# Computed band gap and mean nearest-neighbour distance for sheets that contain molybdenum

Below are 7 sheets that contain molybdenum. For each one the table gives the band gap and mean nearest-neighbour distance, as calculated with LAK in VASP.

<table>
<tr><th>crystal</th><th>band gap (eV)</th><th>mean nearest-neighbour distance (Å)</th></tr>
<tr><td>MoTe2</td><td>1.102</td><td>2.75</td></tr>
<tr><td>W3MoTe8</td><td>1.103</td><td>2.75</td></tr>
<tr><td>W3MoSe8</td><td>1.574</td><td>2.55</td></tr>
<tr><td>MoSeS</td><td>1.470</td><td>2.47</td></tr>
<tr><td>W3MoS8</td><td>1.747</td><td>2.42</td></tr>
<tr><td>W3MoO8</td><td>1.315</td><td>2.04</td></tr>
<tr><td>MoO3</td><td>2.640</td><td>1.76</td></tr>
</table>

Of all entries, MoO3 has the largest band gap at 2.640 eV, and MoTe2 has the smallest band gap at 1.102 eV. Crystals with a larger band gap tend to have a smaller mean nearest-neighbour distance, though there are exceptions. Exceptions exist. For W3MoSe8, the band gap is 1.574 eV and the mean nearest-neighbour distance 2.55 Å, for W3MoO8 they are 1.315 eV and 2.04 Å, so the band gap of W3MoSe8 is larger while its mean nearest-neighbour distance is larger.